Debye temperature, maximum zone-centre phonon frequency without LO shift and Poisson's ratio of crystals that contain cobalt: Calculated Values

This table covers 6 crystals that contain cobalt. Their Debye temperature, maximum zone-centre phonon frequency without LO shift and Poisson's ratio come from GFN1-xTB calculations run in tblite.

| crystal | elastic Debye temperature (K) | max. phonon at Γ, no LO shift (cm⁻¹) | Poisson's ratio |
|---|---|---|---|
| CoSi (P2_13) | 509.1 | 410 | 0.3306 |
| Co3IrSi4 (R3) | 404.9 | 388 | 0.3358 |
| Co3RhSi4 (R3) | 454.2 | 391 | 0.3361 |
| Co2Ni2Si3Ge (Pm) | 399.1 | 382 | 0.3253 |
| Co3PdSi4 (R3) | 415.4 | 381 | 0.3488 |
| Co3PtSi4 (Pm) | 419.7 | 424 | 0.3216 |

Crystals with a higher maximum zone-centre phonon frequency without LO shift mostly have a higher Debye temperature as well. Co3IrSi4 and Co3PdSi4 run against this tendency: Co3IrSi4 has the higher maximum zone-centre phonon frequency without LO shift (388 cm⁻¹ against 381 cm⁻¹), yet its Debye temperature is lower, 404.9 K against 415.4 K. Of all entries, Co3PtSi4 reaches the highest maximum zone-centre phonon frequency without LO shift (424 cm⁻¹) and Co3PdSi4 the lowest (381 cm⁻¹).